Calculated maximum gap near the Fermi level, maximum atomic spin moment and change in volume per atom for a set of tin-doped crystals that contain oxygen

The following table presents the maximum gap near the Fermi level, maximum atomic spin moment and change in volume per atom of 14 tin-doped crystals that contain oxygen, as calculated with PBEsol using VASP 6.6.1.

```
crystal    crystal structure                      defect  max. gap near the Fermi level (eV)  max. spin moment of an atom (μB)  change in volume (%)
SrAs2O6                P-31m  Sn-doped, cell of 27 atoms                               3.276                             0.067                 3.168
LaTaO4                Cmc2_1  Sn-doped, cell of 24 atoms                               3.232                             0.422                -0.434
LiIO3                   P6_3  Sn-doped, cell of 30 atoms                               2.390                             0.105               -10.210
GaNO4                    I-4  Sn-doped, cell of 24 atoms                               2.049                             0.299                 5.199
LiTi2InO6                 R3  Sn-doped, cell of 40 atoms                               2.855                             0.181                 0.198
Na3BiO4                 P2/c  Sn-doped, cell of 32 atoms                               1.635                             0.307                -0.846
CsAlO2                 Fd-3m  Sn-doped, cell of 32 atoms                               2.774                             0.203                 5.756
Ni2SiO4               spinel  Sn-doped, cell of 28 atoms                               0.324                             1.547                 4.762
Sc2AlGaO6                 R3  Sn-doped, cell of 40 atoms                               3.146                             0.291                 4.710
Na3SbO4                P-43n  Sn-doped, cell of 32 atoms                               2.165                             0.161                 0.287
ScAlO3                   R3c  Sn-doped, cell of 40 atoms                               3.341                             0.291                 4.211
Li2BiAsO6                 R3  Sn-doped, cell of 40 atoms                               1.626                             0.072                 2.858
FePO4                 P2_1/c  Sn-doped, cell of 24 atoms                               0.936                             3.901                 1.801
NaLiNb2O6                 R3  Sn-doped, cell of 40 atoms                               3.691                             0.160                 0.922
```

No evident connection between the maximum atomic spin moment and the change in volume per atom can be discerned in these data. The values of the change in volume per atom span the interval between -10.210 %, found for Sn-doped LiIO3, and 5.756 %, found for Sn-doped CsAlO2. The 4 crystals that contain lithium have a mean change in volume per atom of -1.558 %, while the remaining crystals have a mean of 2.861 %.